The table lists the maximum atomic spin moment and defect formation energy of 10 point defects in crystals that contain phosphorus, calculated with PBEsol in VASP.

\begin{tabular}{lrrrr}
\hline
crystal & crystal structure & defect & max. spin moment of an atom (μB) & defect formation energy (eV) \\
\hline
AlPO4 & I-4 & Al vacancy, −1\% biaxial strain in the (001) plane, cell of 29 atoms & 0.475 & 13.7 \\
Al2GaInP4 & R3m & Ga vacancy, cell of 31 atoms & 0.176 & 4.2 \\
MnFeP2 & Pmn2\_1 & P-on-Mn antisite, cell of 32 atoms & 0.679 & 3.5 \\
Al2InP3 & Imm2 & P vacancy (next to 2 Al and 2 In), cell of 29 atoms & 0.049 & 3.1 \\
CaCo2P2 & I4/mmm & P-on-Co antisite, cell of 25 atoms & 0.548 & 2.9 \\
CdHgPI & Pmm2 & Hg vacancy, cell of 31 atoms & 0.319 & 2.2 \\
GaBAsP & R3m & P vacancy, −1.2\% biaxial strain in the (0001) plane, cell of 27 atoms & 0.239 & 1.8 \\
Al2PN & P3m1 & P vacancy, cell of 35 atoms & 0.094 & 1.4 \\
Na4HgP2 & R-3m & P interstitial, cell of 29 atoms & 0.166 & 1.2 \\
Cr5P4I4 & P3m1 & Cr vacancy (site 1 of 3), cell of 25 atoms & 2.755 & 0.5 \\
\hline
\end{tabular}

Across these entries, defect formation energy and maximum atomic spin moment vary without a clear connection. The maximum atomic spin moment is largest for the Cr vacancy in Cr5P4I4 (2.755 μB) and smallest for the P vacancy in Al2InP3 (0.049 μB). All defects are neutral. Their energies refer to exchange of atoms with the pure elements.